Mean nearest-neighbour distance and net spin moment per atom of crystals that contain oxygen

I ran optB88-vdW calculations in SIESTA for 14 crystals that contain oxygen, and the table collects the resulting mean nearest-neighbour distance and net spin moment per atom. The mean atomic mass is listed for reference. It is fixed by the formula rather than computed. It is worth remembering that a calculation of this type cannot say whether a crystal can be made. Some of the ones listed here exist only on paper.

| crystal | structure | mean nearest-neighbour distance (Å) | net moment per atom (μB) | mean atomic mass (u) |
|---|---|---|---|---|
| CoH2O2 | P-3m1 | 1.21 | 0.600 | 18.59 |
| MnO | rock salt | 2.21 | 2.360 | 35.47 |
| FeO | P4_2/mmc | 1.91 | 1.064 | 35.92 |
| MnZnO2 | Pmc2_1 | 2.01 | 1.248 | 38.08 |
| Sr3Ti2RuO9 | P-3m1 | 2.13 | 0.133 | 40.24 |
| SrCaRu2O6 | I-42m | 2.10 | 0.359 | 42.58 |
| Sr3ZrTiRuO9 | P3m1 | 2.14 | 0.133 | 43.13 |
| Sr2LaRuO6 | R-3 | 2.13 | 0.300 | 51.12 |
| Hf2TiNbO8 | Cmm2 | 2.03 | 0.083 | 52.15 |
| Ni2SBr2O | Pmm2 | 2.23 | 0.069 | 54.21 |
| CaIrO3 | Cmcm | 2.09 | 0.086 | 56.06 |
| Ba3VRhO7 | I4mm | 2.15 | 0.000 | 56.49 |
| Ba2LaRuO6 | R-3 | 2.18 | 0.300 | 61.06 |
| CoBiSO2 | Pmm2 | 2.07 | 0.000 | 66.39 |

On the whole, the net spin moment per atom goes down as the mean atomic mass goes up: where the mean atomic mass is higher, the net spin moment per atom is usually smaller. Ba2LaRuO6 and Hf2TiNbO8 are a case where the trend breaks. Although Ba2LaRuO6 has the higher mean atomic mass, at 61.06 u versus 52.15 u, its net spin moment per atom is larger, at 0.300 μB versus 0.083 μB. The mean atomic mass is almost identical for MnO (35.47 u) and FeO (35.92 u), while the net spin moment per atom is quite different: 2.360 μB against 1.064 μB.